For 16 crystals that contain niobium, we calculated the densities of states near the Fermi level with PBEsol in SIESTA 5.4.2, and the results are collected in the table below. Prior to these calculations, all structures were relaxed with r2SCAN. The mean atomic mass is not a calculated quantity but follows directly from the chemical formula.

```
crystal	structure	mean atomic mass (u)	DOS within 0.2 eV of the Fermi level (states/eV per atom)
Sr2TiNbO6	P4/mmm	41	0.210
Nb3Ru	Cmcm	95	0.680
ZrHf2NbN4	Cmmm	75	0.362
Ti3NbN4	P4/mmm	37	0.415
TiNbMo4	P2/m	87	0.760
HfTaNb2C2	P3m1	95	0.680
Nb2Mo3	I4/mmm	95	0.545
Nb3Sb	Pm-3n	100	0.612
Ta2Nb2CN3	Cm	75	0.315
TiNb2N3	P-3m1	46	0.447
NbNi3	Pmmn	67	0.662
Nb3Pt	Pm-3n	118	1.244
NbN	NiAs type	53	0.212
TaNbSi2	R-3m	83	0.640
ZrNb2CN2	I4/mmm	53	0.393
KLaNb2O6	P4/mmm	46	0.287
```

Across the table, mean atomic mass and density of states near the Fermi level broadly rise together. One departure from this trend involves NbN and Ti3NbN4: although the mean atomic mass of NbN is higher (53 u versus 37 u), its density of states near the Fermi level, 0.212 states/eV per atom, is lower than that of Ti3NbN4, 0.415 states/eV per atom. Of all entries, Nb3Pt has the highest density of states near the Fermi level (1.244 states/eV per atom) and Sr2TiNbO6 the lowest (0.210 states/eV per atom).